Minimum direct gap, mean nearest-neighbour distance and density for a set of crystals that contain indium

With PBE+D3(BJ) in CP2K, the minimum direct gap, mean nearest-neighbour distance and density were calculated for 11 crystals that contain indium. The table collects the results. Unlike the other columns, the mean atomic mass was not calculated but taken from the formula.

```
crystal           minimum direct gap (eV)  mean atomic mass (u)  mean nearest-neighbour distance (Å)  density (g/cm³)
ZnAlInO4 (R3m)                       1.80                    39                                 1.96              5.6
In4AsP3 (P-43m)                      0.29                    78                                 2.58              4.9
In5AsP4 (Imm2)                       0.30                    77                                 2.57              4.9
AlInAs2 (R3m)                        0.49                    73                                 2.50              4.7
InP (R-3m)                           0.58                    73                                 2.39              4.7
Al3In2SbAs4 (Cm)                     0.22                    73                                 2.52              4.7
Al3InN4 (Cm)                         2.27                    31                                 1.92              4.5
Al2InAs3 (P3m1)                      0.80                    66                                 2.48              4.4
Ga2InP3 (I-4m2)                      1.12                    58                                 2.41              4.3
Al3InAs2P2 (Pm)                      1.15                    51                                 2.42              3.7
LiInS2 (Pna2_1)                      2.23                    46                                 2.42              3.4
```

Crystals with a higher mean atomic mass mostly have a smaller minimum direct gap, though not every pair follows this. Not every pair follows this. In5AsP4 has a higher mean atomic mass than Al3In2SbAs4, 77 u against 73 u, yet its minimum direct gap is larger: 0.30 eV against 0.22 eV. At the top end of the minimum direct gap range stands Al3InN4 with 2.27 eV. The bottom end is Al3In2SbAs4 with 0.22 eV. Not all of the crystals here are known to be makeable, and calculations like these cannot show it. Some exist only on paper.